Films with (100) faces: mean nearest-neighbour distance and surface energy

Listed below are 18 films with (100) faces with their mean nearest-neighbour distance and surface energy, as obtained from MACE-MPA-0 calculations in MACE 0.3.16.

| crystal | crystal structure | film | mean nearest-neighbour distance (Å) | surface energy (J/m²) |
|---|---|---|---|---|
| SnSb(100) | I-4m2 | 8.9 Å | 3.0023 | 0.31 |
| NaAlGe(100) | P4/nmm | 4.2 Å | 2.6785 | 0.61 |
| K2CdSiSe4(100) | I-4 | 7.5 Å | 2.5799 | 0.19 |
| Cu5Pt(100) | C2/m | 5.2 Å | 2.5348 | 1.42 |
| Ga3In2As5(100) | Imm2 | 8.4 Å | 2.5145 | 0.48 |
| MnAlGe(100) | P4/nmm | 3.9 Å | 2.5011 | 1.31 |
| AlCoAg(100) | I4mm | 7.3 Å | 2.4714 | 1.59 |
| Co4NiPt2(100) | C2/m | 8.5 Å | 2.4614 | 2.12 |
| Ru2Si(100) | Pnma | 7.9 Å | 2.4491 | 2.41 |
| NiIrGe2(100) | Pmn2_1 | 3.6 Å | 2.4259 | 1.03 |
| CoNiPdSi6(100) | Imm2 | 3.8 Å | 2.3287 | 1.24 |
| Sc2O3(100) | C2/m | 22.5 Å | 2.0501 | 1.04 |
| TiNbO4(100) | Cmmm | 9.9 Å | 1.9456 | 0.64 |
| RuPbO4(100) | P-42_1m | 7.1 Å | 1.9363 | 0.33 |
| AlGaO3(100) | C2/m | 6.0 Å | 1.8263 | 0.38 |
| ZnSiN2(100) | Pna2_1 | 7.9 Å | 1.7643 | 1.86 |
| SnSiO4(100) | P-42_1m | 6.8 Å | 1.7247 | 0.83 |
| AlB2PN2(100) | Imm2 | 8.0 Å | 1.6589 | 0.72 |

Of all entries, SnSb(100) has the largest mean nearest-neighbour distance, at 3.0023 Å, and AlB2PN2(100) the smallest, at 1.6589 Å. From these values, no systematic dependence of the mean nearest-neighbour distance on the surface energy can be identified.